### Maximum zone-centre phonon frequency without LO shift, elastic constant C13 and Debye temperature of crystals that contain barium

For each of 10 crystals that contain barium, the workflow calculated the maximum zone-centre phonon frequency without LO shift, elastic constant C13 and Debye temperature with PET-MAD-S 1.6, using UPET 0.3.1. The results are collected in the following table.

```json
[
  {"crystal": "BaPH (R3m)", "max. phonon at Γ, no LO shift (cm⁻¹)": 2157, "C13 (GPa)": 23.4, "elastic Debye temperature (K)": 270.94},
  {"crystal": "Ba2VSbN4 (P4mm)", "max. phonon at Γ, no LO shift (cm⁻¹)": 843, "C13 (GPa)": 64.1, "elastic Debye temperature (K)": 360.83},
  {"crystal": "BaMoGeO6 (P312)", "max. phonon at Γ, no LO shift (cm⁻¹)": 768, "C13 (GPa)": 56.6, "elastic Debye temperature (K)": 370.11},
  {"crystal": "Ba2InSbO6 (P4/mmm)", "max. phonon at Γ, no LO shift (cm⁻¹)": 704, "C13 (GPa)": 70.5, "elastic Debye temperature (K)": 461.85},
  {"crystal": "BaAl4Si3 (P4/mmm)", "max. phonon at Γ, no LO shift (cm⁻¹)": 379, "C13 (GPa)": 33.0, "elastic Debye temperature (K)": 305.25},
  {"crystal": "BaSrF4 (P4/nmm)", "max. phonon at Γ, no LO shift (cm⁻¹)": 353, "C13 (GPa)": 46.4, "elastic Debye temperature (K)": 328.90},
  {"crystal": "BaSrF4 (R-3m)", "max. phonon at Γ, no LO shift (cm⁻¹)": 305, "C13 (GPa)": 45.1, "elastic Debye temperature (K)": 327.28},
  {"crystal": "BaIn2P2 (P6_3/mmc)", "max. phonon at Γ, no LO shift (cm⁻¹)": 270, "C13 (GPa)": 30.6, "elastic Debye temperature (K)": 271.03},
  {"crystal": "Ba3SeS2 (P-6m2)", "max. phonon at Γ, no LO shift (cm⁻¹)": 242, "C13 (GPa)": 26.4, "elastic Debye temperature (K)": 227.23},
  {"crystal": "BaMo3Te3 (P6_3/m)", "max. phonon at Γ, no LO shift (cm⁻¹)": 236, "C13 (GPa)": 26.8, "elastic Debye temperature (K)": 204.99}
]
```

Of the crystals in the table, Ba2InSbO6 has the highest elastic constant C13, at 70.5 GPa, and BaPH the lowest elastic constant C13, at 23.4 GPa. As a broad tendency, the crystals with a higher Debye temperature are also the ones with a higher elastic constant C13, though not in every case. Not every pair fits the tendency. The Debye temperature of BaPH (270.94 K) is higher than that of BaMo3Te3 (204.99 K), but the elastic constant C13 of BaPH, 23.4 GPa, is lower than the 26.8 GPa found for BaMo3Te3.